**Computed effective electron mass, density, formation energy and mean nearest-neighbour distance for crystals of space group P-3m1 that contain oxygen**

Calculations with PBE in VASP give the effective electron mass, density, formation energy and mean nearest-neighbour distance of 10 crystals of space group P-3m1 that contain oxygen, collected in the table.

| crystal | electron mass (mₑ) | density (g/cm³) | formation energy (eV/atom) | mean nearest-neighbour distance (Å) |
|---|---|---|---|---|
| Ba3HfSn2O9 | 0.28 | 7.36 | -2.618 | 2.259 |
| ScGa3O6 | 0.28 | 5.27 | -2.216 | 1.983 |
| AlGa3Ag4O8 | 0.34 | 6.76 | -1.418 | 2.033 |
| K3Ta2NbO9 | 0.41 | 6.07 | -2.632 | 2.180 |
| Ba3ZrHf2O9 | 0.49 | 7.43 | -3.352 | 2.277 |
| Ba2Li2Mg2O5 | 0.68 | 4.66 | -2.133 | 2.280 |
| Sr3MgNb2O9 | 0.69 | 5.19 | -2.959 | 2.145 |
| Sr2Li2Mg2O5 | 0.81 | 3.98 | -2.347 | 2.227 |
| Ca2Li2Mg2O5 | 0.96 | 3.10 | -2.516 | 2.167 |
| Cs3ScV2O8 | 1.25 | 4.27 | -2.554 | 2.064 |

A higher density mostly goes with a smaller effective electron mass. Ba3ZrHf2O9 departs from this trend: its density of 7.43 g/cm³ exceeds the 5.27 g/cm³ of ScGa3O6, yet its effective electron mass of 0.49 mₑ is larger than the 0.28 mₑ of ScGa3O6. With similar densities of 5.27 g/cm³ and 5.19 g/cm³, ScGa3O6 and Sr3MgNb2O9 still differ markedly in effective electron mass: 0.28 mₑ against 0.69 mₑ. The highest density belongs to Ba3ZrHf2O9 (7.43 g/cm³), the lowest to Ca2Li2Mg2O5 (3.10 g/cm³). The density grows steadily as one element descends its group: Ca2Li2Mg2O5 3.10 g/cm³, Sr2Li2Mg2O5 3.98 g/cm³, Ba2Li2Mg2O5 4.66 g/cm³. These results say nothing about the synthesis of the crystals, and several of them exist only as computed structures.